## Calculated density of states near the Fermi level, work function and net spin moment per atom of films with (110) faces

Calculations with PBE, carried out in GPAW, give the density of states near the Fermi level, work function and net spin moment per atom of the 9 films with (110) faces listed below. The crystal structures had been relaxed beforehand with PBEsol.

| crystal | crystal structure | film | DOS within 0.2 eV of the Fermi level (states/eV per atom) | work function (eV) | net moment per atom (μB) |
|---|---|---|---|---|---|
| FeCo3(110) | Pmmm | 6.0 Å | 0.946 | 3.79 | 1.9 |
| FeCoB(110) | Fmmm | 3.6 Å | 0.819 | 4.04 | 1.1 |
| NbZn2Fe(110) | P4/mmm | 5.8 Å | 0.779 | 4.20 | 0.6 |
| Co(110) | fcc | 8.6 Å | 1.100 | 4.47 | 1.7 |
| FeNi(110) | – | 9 Å, Fe at the surface | 0.890 | 4.62 | 1.7 |
| Fe(110) | bcc | 9.9 Å | 1.126 | 4.88 | 2.2 |
| FePt(110) | P4/mmm | 9.5 Å | 0.895 | 4.93 | 1.7 |
| CoPt(110) | P4/mmm | 9.4 Å | 1.322 | 5.08 | 1.2 |
| Ni2Pt(110) | – | 7 Å, Pt at the surface | 1.671 | 5.22 | 0.6 |

Among these crystals, the highest density of states near the Fermi level belongs to Ni2Pt(110) (1.671 states/eV per atom) and the lowest density of states near the Fermi level to NbZn2Fe(110) (0.779 states/eV per atom). Where the work function is larger, the density of states near the Fermi level is mostly higher too.

An exception to the tendency is found in NbZn2Fe(110) and FeCo3(110), where the work function is larger for NbZn2Fe(110) (4.20 eV versus 3.79 eV) while the density of states near the Fermi level of NbZn2Fe(110) is lower (0.779 states/eV per atom versus 0.946 states/eV per atom). In the comparison of FePt(110) with Co(110), the tendency is broken once more. Here FePt(110) has the larger work function of the two, at 4.93 eV against 4.47 eV, whereas its density of states near the Fermi level of 0.895 states/eV per atom is lower than the 1.100 states/eV per atom of Co(110). Averaged over the 6 crystals that contain iron, the density of states near the Fermi level is 0.909 states/eV per atom. For the remaining crystals the mean is 1.364 states/eV per atom.